Calculated formation energy and mean nearest-neighbour distance for crystals that contain tin

This memo covers 16 crystals that contain tin. For each one the table gives formation energy and mean nearest-neighbour distance, as calculated with PBE in VASP.

```json
[
  {"crystal": "MgSnO3 (R3m)", "formation energy (eV/atom)": -1.6840, "mean nearest-neighbour distance (Å)": 2.01},
  {"crystal": "Hg2Sn2TeSe3 (Pmmm)", "formation energy (eV/atom)": -0.2152, "mean nearest-neighbour distance (Å)": 2.94},
  {"crystal": "Mg2GeSnO4 (Pm)", "formation energy (eV/atom)": -1.7751, "mean nearest-neighbour distance (Å)": 2.01},
  {"crystal": "AlCuSn2O6 (R3)", "formation energy (eV/atom)": -1.6327, "mean nearest-neighbour distance (Å)": 2.00},
  {"crystal": "SiGe3SnPbN8 (Pm)", "formation energy (eV/atom)": 0.1444, "mean nearest-neighbour distance (Å)": 1.86},
  {"crystal": "SiGe7Sn2 (R3m)", "formation energy (eV/atom)": 0.0569, "mean nearest-neighbour distance (Å)": 2.51},
  {"crystal": "Ag12Sn3Sb (Pmm2)", "formation energy (eV/atom)": -0.0142, "mean nearest-neighbour distance (Å)": 2.98},
  {"crystal": "GeSnO4 (P2_1)", "formation energy (eV/atom)": -1.4708, "mean nearest-neighbour distance (Å)": 1.79},
  {"crystal": "Ge3Sn3P2N6 (P-6)", "formation energy (eV/atom)": 0.2909, "mean nearest-neighbour distance (Å)": 1.99},
  {"crystal": "TiSiSn2O8 (C2/m)", "formation energy (eV/atom)": -2.1497, "mean nearest-neighbour distance (Å)": 1.89},
  {"crystal": "PdSn4 (Ccce)", "formation energy (eV/atom)": -0.2329, "mean nearest-neighbour distance (Å)": 2.83},
  {"crystal": "AgAuSn (R3m)", "formation energy (eV/atom)": 0.0147, "mean nearest-neighbour distance (Å)": 2.88},
  {"crystal": "FeCo2SnC (P4/mmm)", "formation energy (eV/atom)": -0.0040, "mean nearest-neighbour distance (Å)": 2.08},
  {"crystal": "Ge9Sn (Imm2)", "formation energy (eV/atom)": 0.0186, "mean nearest-neighbour distance (Å)": 2.51},
  {"crystal": "NiPdSn2 (P-3m1)", "formation energy (eV/atom)": -0.3705, "mean nearest-neighbour distance (Å)": 2.65},
  {"crystal": "Hg2Sn2TeSeS2 (Pmm2)", "formation energy (eV/atom)": -0.1928, "mean nearest-neighbour distance (Å)": 2.80}
]
```

Ag12Sn3Sb comes out on top for mean nearest-neighbour distance with 2.98 Å, while GeSnO4 sits at the bottom with 1.79 Å. We could not find any clear link between mean nearest-neighbour distance and formation energy in these results. Although Mg2GeSnO4 and Ge3Sn3P2N6 nearly match in mean nearest-neighbour distance, at 2.01 Å and 1.99 Å, they are well apart in formation energy, at -1.7751 eV/atom and 0.2909 eV/atom.